Below are density, longitudinal speed of sound and Debye temperature for 12 crystals of space group Pm. These are calculated values, obtained with PBE in VASP.

```
crystal      density (g/cm³)  longitudinal speed of sound (km/s)  elastic Debye temperature (K)
Cs3KAg2Bi2             5.059                                 1.9                           93.2
Cs3KAg2Sb2             4.446                                 2.2                          106.5
Cs3KAg2As2             4.524                                 2.3                          113.4
MgCdHg2Te3S            5.938                                 3.0                          154.4
AlIn3As3P              4.802                                 4.5                          275.1
AlInSbP                4.363                                 4.6                          278.9
La2YScO6               5.018                                 4.6                          327.4
Si5Sn3                 4.007                                 5.3                          352.3
Al4As3P                3.190                                 6.0                          393.1
AlGaIn2N4              5.847                                 6.4                          488.7
Al2GaInN4              5.032                                 7.6                          617.7
Al3GaP2N2              3.284                                 8.0                          601.9
```

Where the Debye temperature is higher, the longitudinal speed of sound is mostly higher too. The tendency does not hold for Al2GaInN4 and Al3GaP2N2. Here Al2GaInN4 has the higher Debye temperature, 617.7 K against 601.9 K, but a lower longitudinal speed of sound, 7.6 km/s against 8.0 km/s.

Mean longitudinal speed of sound: 7.3 km/s for the 3 crystals that contain gallium, 3.8 km/s for the rest. Down the group, with only one element changed, the longitudinal speed of sound falls steadily: Cs3KAg2As2 2.3 km/s, Cs3KAg2Sb2 2.2 km/s, Cs3KAg2Bi2 1.9 km/s.

The calculated volumes are from PBE. They are usually slightly larger than measured, so the densities are slightly low. Calculations of this kind do not show whether all of these crystals can be made. Some exist only on paper.